The table below gives elastic constant C11, mean nearest-neighbour distance and Young's modulus for 14 crystals that contain aluminium. All values were obtained from PET-OMat-S calculations carried out in UPET.

```
crystal	structure	C11 (GPa)	mean nearest-neighbour distance (Å)	Young's modulus (GPa)
Ti4AlCN4	R3m	461.2	2.11	367.07
AlGaIrRu	P4mm	351.1	2.60	267.15
Nb2Al3Pt	P6_3/mmc	285.2	2.63	243.80
TiAlWMo	F-43m	213.6	2.73	136.87
TiTaAl2	I4/mmm	180.0	2.84	181.81
ZrAl3	Cu3Au type	172.9	2.91	158.40
TiTaAl10	P312	160.1	2.80	153.26
AlInCoCu	P4mm	153.6	2.56	126.01
Al6NiCu2	P-3m1	149.6	2.46	104.44
ZrHfAlAsTe2	P-4m2	146.7	2.87	131.53
MgAl4As4Se	R3m	114.9	2.48	84.05
Li2AlPt	F-43m	109.4	2.62	97.04
AlIn2As3	P-3m1	90.0	2.77	56.99
Cs3NbAl2Ge3	P-62m	66.7	3.03	35.49
```

Of all entries, Ti4AlCN4 shows the highest Young's modulus and Cs3NbAl2Ge3 the lowest, at 367.07 GPa and 35.49 GPa respectively. In general, the elastic constant C11 is higher where the Young's modulus is higher, with some exceptions. An example that departs from the trend is ZrAl3. Its Young's modulus of 158.40 GPa lies above the 136.87 GPa of TiAlWMo, yet its elastic constant C11 is lower: 172.9 GPa against 213.6 GPa. Taking only the 3 crystals that contain arsenic, the mean Young's modulus comes to 90.86 GPa. Over all other entries it is 170.12 GPa.